# Calculated band gaps of crystals that contain selenium

Below are band gaps for 6 crystals that contain selenium. These are calculated values, obtained with r2SCAN+rVV10 in the unnamed code. Structures were taken from an earlier relaxation with r2SCAN. Unlike the other columns, the mean atomic mass follows directly from the formula.

| crystal | mean atomic mass (u) | band gap (eV) |
|---|---|---|
| CdSe (wurtzite) | 95.7 | 1.052 |
| Sn8Te4SeS3 (R-3m) | 102.2 | 0.000 |
| SnPbTeSe (P4/mmm) | 133.1 | 0.000 |
| Ge8Te4SeS3 (R-3m) | 79.2 | 0.229 |
| MgZnSe2 (R-3m) | 61.9 | 0.851 |
| ZnSnPbSe4 (I-4) | 101.0 | 0.839 |

MgZnSe2 and ZnSnPbSe4 are close in band gap (0.851 eV, 0.839 eV) but not in mean atomic mass (61.9 u, 101.0 u). Crystals with a larger band gap mostly have a lower mean atomic mass. The tendency does not hold for CdSe and Ge8Te4SeS3. Here CdSe has the larger band gap, 1.052 eV against 0.229 eV, but a higher mean atomic mass, 95.7 u against 79.2 u. Of the crystals listed, 3 contain tellurium. Their mean band gap is 0.076 eV, against 0.914 eV for the others.